Computed mean nearest-neighbour distance and formation energy for a set of crystals that contain aluminium

Listed below are the mean nearest-neighbour distance and formation energy of 8 crystals that contain aluminium, each of them calculated at the PBE level with VASP 6.6.1.

| crystal | structure | mean nearest-neighbour distance (Å) | formation energy (eV/atom) |
|---|---|---|---|
| AlNO4 | P3_221 | 1.4492 | −0.968 |
| NbAlN | P31m | 2.0671 | −0.548 |
| Nb3Al4C6 | R-3m | 2.0729 | −0.317 |
| ZnAl2Se4 | Ama2 | 2.4128 | −0.814 |
| Zn3AlGa4 | Imm2 | 2.4908 | 0.051 |
| Al4CoPt | I422 | 2.5542 | −0.532 |
| ScAl8Cu4 | I4/mmm | 2.6220 | −0.276 |
| Ti7Al4Ag3 | P4mm | 2.8295 | −0.215 |

- Within this set, Ti7Al4Ag3 has the largest mean nearest-neighbour distance, at 2.8295 Å, whereas AlNO4 has the smallest mean nearest-neighbour distance, at 1.4492 Å.
- Looking across the table, the mean nearest-neighbour distance is mostly larger where the formation energy is higher, even if this does not hold for every pair of crystals.
- An exception can be seen in Zn3AlGa4 compared with ScAl8Cu4, since Zn3AlGa4 has a higher formation energy (0.051 eV/atom as opposed to −0.276 eV/atom) but a smaller mean nearest-neighbour distance (2.4908 Å as opposed to 2.6220 Å).